**Poisson's ratio, formation energy and bulk modulus across crystals of two elements**

Below are 15 crystals of two elements. For each one, the table gives Poisson's ratio, formation energy and bulk modulus. The values come from HSE06 calculations in the unnamed code.

| crystal | structure | Poisson's ratio | formation energy (eV/atom) | bulk modulus (GPa) |
|---|---|---|---|---|
| Ni4W | I4/m | 0.324 | 0.06 | 257.4 |
| MoP2 | C2/m | 0.226 | -0.58 | 204.0 |
| NbO2 | I4_1/amd | 0.284 | -2.55 | 213.4 |
| WB | I4_1/amd | 0.242 | -0.39 | 372.5 |
| Pt3Re | I4/mmm | 0.296 | -0.08 | 330.2 |
| Y2O3 | Pnma | 0.291 | -3.61 | 151.3 |
| PdGe | Pnma | 0.337 | -0.57 | 138.2 |
| NbMo3 | Immm | 0.308 | -0.10 | 261.1 |
| BiSb7 | R3m | 0.225 | 0.00 | 36.0 |
| WGe2 | I4/mmm | 0.169 | 0.05 | 200.4 |
| V2Co | I4/mcm | 0.398 | 0.13 | 236.2 |
| VMo3 | Immm | 0.310 | -0.12 | 271.7 |
| NbO2 | I4_1/a | 0.320 | -2.65 | 243.3 |
| TaV2 | cubic Laves | 0.476 | -0.17 | 220.0 |
| VMo3 | Fm-3m | 0.319 | -0.11 | 272.1 |

Bulk modulus does not tell us much about Poisson's ratio here. There is no clear pattern. 4 crystals here contain vanadium. Their mean Poisson's ratio is 0.376. For the others, it is 0.275.